### Computed surface energy and minimum direct gap for films with (100) faces

The surface energy and minimum direct gap of 13 films with (100) faces are given below. Each value is a calculated result. The calculations used PBE in GPAW 26.7.0.

```json
[
  {"crystal": "NaZnSb(100)", "crystal structure": "P4/nmm", "film": "8.9 Å", "surface energy (J/m²)": 0.33, "minimum direct gap (eV)": 0.22},
  {"crystal": "Si2PbC3(100)", "crystal structure": "Imm2", "film": "6.5 Å", "surface energy (J/m²)": 1.99, "minimum direct gap (eV)": 0.58},
  {"crystal": "Ga3Sb2P(100)", "crystal structure": "I-4m2", "film": "4.2 Å", "surface energy (J/m²)": 0.42, "minimum direct gap (eV)": 0.66},
  {"crystal": "Si3GeC2(100)", "crystal structure": "Imm2", "film": "9.7 Å", "surface energy (J/m²)": 1.27, "minimum direct gap (eV)": 0.70},
  {"crystal": "In2AsN(100)", "crystal structure": "Pmn2_1", "film": "5.8 Å", "surface energy (J/m²)": 0.48, "minimum direct gap (eV)": 0.72},
  {"crystal": "Ag3BrCl2(100)", "crystal structure": "Immm", "film": "6.0 Å", "surface energy (J/m²)": 0.29, "minimum direct gap (eV)": 0.79},
  {"crystal": "Ga3In2As5(100)", "crystal structure": "Imm2", "film": "8.4 Å", "surface energy (J/m²)": 0.49, "minimum direct gap (eV)": 0.97},
  {"crystal": "In2AsP(100)", "crystal structure": "Pmn2_1", "film": "8.6 Å", "surface energy (J/m²)": 0.50, "minimum direct gap (eV)": 1.00},
  {"crystal": "AlGa2Sb3(100)", "crystal structure": "I-4m2", "film": "4.4 Å", "surface energy (J/m²)": 0.39, "minimum direct gap (eV)": 1.02},
  {"crystal": "CaPbO2(100)", "crystal structure": "Pmma", "film": "9.8 Å", "surface energy (J/m²)": 0.30, "minimum direct gap (eV)": 1.25},
  {"crystal": "ZrO2(100)", "crystal structure": "Pca2_1", "film": "10.6 Å", "surface energy (J/m²)": 1.10, "minimum direct gap (eV)": 3.74},
  {"crystal": "ZrHfO4(100)", "crystal structure": "I-4m2", "film": "8.0 Å", "surface energy (J/m²)": 0.91, "minimum direct gap (eV)": 4.27},
  {"crystal": "RbAlF4(100)", "crystal structure": "P4/mbm", "film": "7.8 Å", "surface energy (J/m²)": 0.36, "minimum direct gap (eV)": 5.86}
]
```

The surface energy ranges from 0.29 J/m² to 1.99 J/m². The low end is Ag3BrCl2(100). The high end is Si2PbC3(100). The minimum direct gap and the surface energy seem unrelated in this set.